Each row is one of 15 crystals that contain arsenic, and the columns give its elastic constant C12 and transverse speed of sound as calculated with MACE-MPA-0 using MACE.

```json
[
  {"crystal": "K2Ca2AsP (P4mm)", "C12 (GPa)": 7, "transverse speed of sound (km/s)": 2.102},
  {"crystal": "In2SbAs (P-4m2)", "C12 (GPa)": 23, "transverse speed of sound (km/s)": 1.850},
  {"crystal": "Al2BiAs (P-4m2)", "C12 (GPa)": 29, "transverse speed of sound (km/s)": 2.014},
  {"crystal": "TiMnSbAs (P3m1)", "C12 (GPa)": 30, "transverse speed of sound (km/s)": 2.705},
  {"crystal": "AlGa2As3 (I-4m2)", "C12 (GPa)": 30, "transverse speed of sound (km/s)": 2.718},
  {"crystal": "VCrAs2 (P-3m1)", "C12 (GPa)": 30, "transverse speed of sound (km/s)": 2.961},
  {"crystal": "In5As2P3 (I-4m2)", "C12 (GPa)": 33, "transverse speed of sound (km/s)": 2.283},
  {"crystal": "In3AsP2 (I-4m2)", "C12 (GPa)": 34, "transverse speed of sound (km/s)": 2.328},
  {"crystal": "SrPd2AsP (I4mm)", "C12 (GPa)": 34, "transverse speed of sound (km/s)": 2.044},
  {"crystal": "Li2TaAsO6 (R3)", "C12 (GPa)": 51, "transverse speed of sound (km/s)": 4.247},
  {"crystal": "KCa4AsO3 (P-6m2)", "C12 (GPa)": 59, "transverse speed of sound (km/s)": 2.546},
  {"crystal": "Al6As3P2N (P31m)", "C12 (GPa)": 68, "transverse speed of sound (km/s)": 3.216},
  {"crystal": "BAs (rock salt)", "C12 (GPa)": 78, "transverse speed of sound (km/s)": 3.815},
  {"crystal": "NiAs2 (fluorite)", "C12 (GPa)": 96, "transverse speed of sound (km/s)": 1.753},
  {"crystal": "PtGeAs (half-Heusler)", "C12 (GPa)": 98, "transverse speed of sound (km/s)": 1.695}
]
```

Among these crystals, K2Ca2AsP has the lowest elastic constant C12 (7 GPa) and PtGeAs the highest (98 GPa). Sorting by transverse speed of sound does not sort the crystals by elastic constant C12 in any clear way, so the two seem unrelated in this table.

Keep in mind that such calculations cannot show whether every one of these crystals can be made, and some are known only on paper.